## Calculated outward shift of the neighbours, maximum shift of a host atom and defect formation energy for point defects in crystals that contain zirconium

For 17 point defects in crystals that contain zirconium, outward shift of the neighbours, maximum shift of a host atom and defect formation energy were calculated with MACE-MPA-0 using MACE 0.3.16. The results are tabulated below.

```
crystal,crystal structure,defect,mean outward shift of neighbours (Å),max. shift of a host atom (Å),defect formation energy (eV)
ZrTiAl2Sb2,F222,"Zr vacancy, cell of 35 atoms",-0.056,0.2,2.468
Zr3TiO8,I-42m,"O vacancy (4-fold site), cell of 23 atoms",-0.055,0.3,5.338
ZrCuSiP,P4/nmm,"P vacancy, cell of 31 atoms",-0.036,0.1,2.500
Zr2HfTiO8,C222,"O vacancy (next to 1 Hf and 2 Zr), cell of 35 atoms",0.079,0.1,5.955
ZrHf2TiO8,Cmm2,"O vacancy (site 4 of 4), cell of 23 atoms",0.282,0.4,5.121
ZrTiNbN3,Imm2,"Zr-on-Nb antisite, cell of 30 atoms",0.002,0.1,-1.425
ZrC,rock salt,"C vacancy, cell of 31 atoms",0.097,0.1,0.910
ZrAl3,I4/mmm,"Al vacancy (site 2 of 2), cell of 35 atoms",-0.012,0.0,2.082
ZrHf2Si3N8,P1,"Si-on-Hf antisite (site 1 of 2), cell of 28 atoms",-0.215,0.3,2.255
ZrHf3N4,Cmmm,"Hf vacancy (site 1 of 2), cell of 31 atoms",0.082,0.1,2.207
ZrHf4N5,R-3m,"N vacancy (site 2 of 3), cell of 39 atoms",0.021,0.0,3.210
ZrHf3Si4Se2S2,I4mm,"Se-on-S antisite, cell of 48 atoms",0.044,0.1,0.448
Zr3Si3N8,R3,"N vacancy (next to 1 Si), cell of 27 atoms",-0.107,0.8,2.075
ZrSeS,–,"S vacancy (site 2 of 3), sheet, cell of 23 atoms",0.359,0.4,2.282
ZrTaC2,R-3m,"C vacancy, cell of 27 atoms",0.083,0.1,1.055
Zr4CN3,Pmmm,"C vacancy, cell of 31 atoms",0.078,0.1,1.786
Ba2ZrTiO6,Fm-3m,"O vacancy, cell of 39 atoms",0.107,0.1,5.180
```

No clear link between the outward shift of the neighbours and the maximum shift of a host atom appears here. The mean outward shift of the neighbours is -0.079 Å for the 4 crystals that contain silicon and 0.082 Å for the remainder.

Only neutral defects are considered. Atoms are exchanged with the pure elements.